# Outward shift of the neighbours, maximum gap near the Fermi level and maximum shift of a host atom of point defects in crystals that contain arsenic

Consider the 10 point defects in crystals that contain arsenic in the table below, whose outward shift of the neighbours, maximum gap near the Fermi level and maximum shift of a host atom have been obtained from PBE calculations run in VASP 6.6.1.

| crystal | crystal structure | defect | mean outward shift of neighbours (Å) | max. gap near the Fermi level (eV) | max. shift of a host atom (Å) |
|---|---|---|---|---|---|
| BAsO4 | I-4 | As-on-B antisite, cell of 30 atoms | 0.314 | 2.7 | 0.79 |
| B2SbAs | R3m | As vacancy, cell of 27 atoms | 0.232 | 0.3 | 0.32 |
| GaIn2As3 | Imm2 | As-on-Ga antisite, −1% biaxial strain in the (001) plane, cell of 30 atoms | 0.101 | 0.4 | 0.18 |
| Al3GaAs2P2 | Pmm2 | P-on-Al antisite (site 2 of 3), cell of 32 atoms | 0.059 | 0.4 | 0.10 |
| SrMg2As2 | P-3m1 | As vacancy, −3% biaxial strain in the (0001) plane, cell of 29 atoms | -0.124 | 1.2 | 0.20 |
| GaInAsP | P3m1 | Ga vacancy, cell of 35 atoms | -0.126 | 0.2 | 0.34 |
| Al6Sb2AsP3 | C2 | As-on-Sb antisite, cell of 36 atoms | -0.143 | 0.9 | 0.15 |
| AlIn4As5 | Cm | As vacancy (site 1 of 5), cell of 29 atoms | -0.184 | 0.5 | 0.62 |
| InAs | zinc blende | As vacancy, cell of 31 atoms | -0.239 | 0.4 | 0.24 |
| Al6Sb2As3P | Cm | As vacancy (site 3 of 3), cell of 35 atoms | -0.268 | 0.2 | 0.45 |

Of all the crystals in the table, the As-on-B antisite in BAsO4 has the largest maximum shift of a host atom, 0.79 Å, and the P-on-Al antisite in Al3GaAs2P2 the smallest, 0.10 Å. In this set of crystals, knowing the outward shift of the neighbours tells us little about the maximum shift of a host atom.